# Summary of mean nearest-neighbour distance and density of states near the Fermi level across crystals of space group I4/mmm that contain hydrogen

Below are 11 crystals of space group I4/mmm that contain hydrogen with their mean nearest-neighbour distance and density of states near the Fermi level. All values were calculated with PBEsol in GPAW.

```
crystal  mean nearest-neighbour distance (Å)  DOS within 0.2 eV of the Fermi level (states/eV per atom)
NbH                                    1.961                                                       0.53
TiH2                                   1.895                                                       0.38
SnH2                                   2.274                                                       0.23
ZrH2                                   2.061                                                       0.20
HgPb2H6                                2.083                                                       0.17
HfH2                                   2.032                                                       0.17
Ca2HgH6                                2.074                                                       0.08
Ag2PdH4                                1.847                                                       0.06
Ag2PtH4                                1.852                                                       0.05
Sr2HgH6                                2.148                                                       0.05
Ca2CdH6                                2.062                                                       0.02
```

Of all the crystals here, NbH has the highest density of states near the Fermi level (0.53 states/eV per atom) and Ca2CdH6 the lowest (0.02 states/eV per atom). There is no obvious link between the mean nearest-neighbour distance and the density of states near the Fermi level here. The density of states near the Fermi level decreases consistently along TiH2 0.38 states/eV per atom, ZrH2 0.20 states/eV per atom, HfH2 0.17 states/eV per atom, in which one element is exchanged for the one below it in the same group.